Calculated electron affinity and ionisation energy for films with (11-20) faces

Listed here are 8 films with (11-20) faces and their electron affinity and ionisation energy, each value calculated by GPAW 26.7.0 with revPBE. Relaxation of the structures was done earlier, with r2SCAN.

```
crystal          crystal structure    film  electron affinity (eV)  ionisation energy (eV)
MgCdS2(11-20)                 R-3m  15.2 Å                   4.034                   5.023
GaAlAs2(11-20)                 R3m   8.0 Å                   3.945                   5.100
GeSnTeSe(11-20)                R3m   6.3 Å                   3.842                   4.594
MgCdSeS(11-20)                P3m1  12.5 Å                   3.784                   5.793
CaGaGeH(11-20)                P3m1  10.4 Å                   3.478                   4.032
K2PtSi2(11-20)               P-3m1   8.6 Å                   3.409                   3.451
KYS2(11-20)                   R-3m   8.1 Å                   2.006                   4.585
CaCN2(11-20)                  R-3m   5.6 Å                   1.424                   3.911
```

The highest ionisation energy belongs to MgCdSeS(11-20) (5.793 eV), the lowest ionisation energy to K2PtSi2(11-20) (3.451 eV). Crystals with a higher ionisation energy mostly have a larger electron affinity, with some exceptions.

One exception: the ionisation energy of MgCdSeS(11-20) is higher than that of MgCdS2(11-20), 5.793 eV against 5.023 eV, yet its electron affinity, 3.784 eV, is smaller than 4.034 eV. With ionisation energy at 4.594 eV for GeSnTeSe(11-20) and 4.585 eV for KYS2(11-20), electron affinity still separates them: 3.842 eV and 2.006 eV.